Niobium-doped crystals: distance to the site's neighbours, density of states near the Fermi level and change in volume per atom

Below are the distance to the site's neighbours, density of states near the Fermi level and change in volume per atom of 10 niobium-doped crystals. They were calculated with the unnamed code, using r2SCAN.

```
crystal     crystal structure                      defect  mean distance to neighbours (Å)  DOS within 0.4 eV of the Fermi level (states/eV per atom)  change in volume (%)
V3Pt                    Pm-3n  Nb-doped, cell of 32 atoms                           2.8276                                                       1.15                 1.184
Ti6Ga2C                P4/mmm  Nb-doped, cell of 36 atoms                           2.8663                                                       0.92                 0.132
HfTa4C5                  R-3m  Nb-doped, cell of 40 atoms                           2.2697                                                       0.28                −0.488
HfZn2             cubic Laves  Nb-doped, cell of 24 atoms                           3.0188                                                       0.87                −1.057
TiRu                CsCl type  Nb-doped, cell of 32 atoms                           2.6718                                                       0.30                 0.557
SrCaZr2Al8                R3m  Nb-doped, cell of 48 atoms                           3.1687                                                       0.43                −0.692
Bi                       R-3m  Nb-doped, cell of 32 atoms                           2.9996                                                       0.39                −3.956
IrO2                 P4_2/mnm  Nb-doped, cell of 24 atoms                           1.9824                                                       0.40                 1.775
Ti                     P6/mmm  Nb-doped, cell of 48 atoms                           2.8808                                                       1.05                 0.173
Pd                        fcc  Nb-doped, cell of 27 atoms                           2.7344                                                       1.37                 0.396
```

A larger distance to the site's neighbours generally went together with a smaller change in volume per atom. Nb-doped V3Pt was an exception when compared with Nb-doped HfTa4C5. Its distance to the site's neighbours was larger, 2.8276 Å against 2.2697 Å, and yet its change in volume per atom was larger, 1.184 % against −0.488 %. The distance to the site's neighbours of Nb-doped HfZn2 (3.0188 Å) was close to that of Nb-doped Bi (2.9996 Å). Their change in volume per atom, however, was clearly different, at −1.057 % and −3.956 %.